Computed mean nearest-neighbour distance and density of states near the Fermi level across films that contain copper

The table below lists the calculated mean nearest-neighbour distance and density of states near the Fermi level of 9 films that contain copper. All values were obtained with PBE in GPAW.

| crystal | crystal structure | film | mean nearest-neighbour distance (Å) | DOS within 0.2 eV of the Fermi level (states/eV per atom) |
|---|---|---|---|---|
| Co2CuSi3(111) | – | 12 Å, Cu at the surface | 2.297 | 0.453 |
| Al4CuIr(100) | I422 | 6.1 Å | 2.477 | 0.401 |
| ZnCuS2(010) | Pmc2_1 | 6.5 Å | 2.254 | 0.920 |
| In4CuAg(100) | I422 | 6.9 Å | 2.790 | 0.442 |
| GaCuTe2(11-20) | R-3m | 8.1 Å | 2.670 | 0.453 |
| CuSeS(100) | Pca2_1 | 12.0 Å | 2.284 | 0.568 |
| Cu2AuSn(100) | Ama2 | 6.7 Å | 2.668 | 0.461 |
| YZr2Cu3(110) | – | 7 Å, Zr at the surface | 2.826 | 1.265 |
| CuPd(111) | – | 8 Å, Pd at the surface | 2.566 | 0.436 |

For these crystals, knowing the mean nearest-neighbour distance says little about the density of states near the Fermi level. The mean nearest-neighbour distance ranges from 2.254 Å for ZnCuS2(010) to 2.826 Å for YZr2Cu3(110).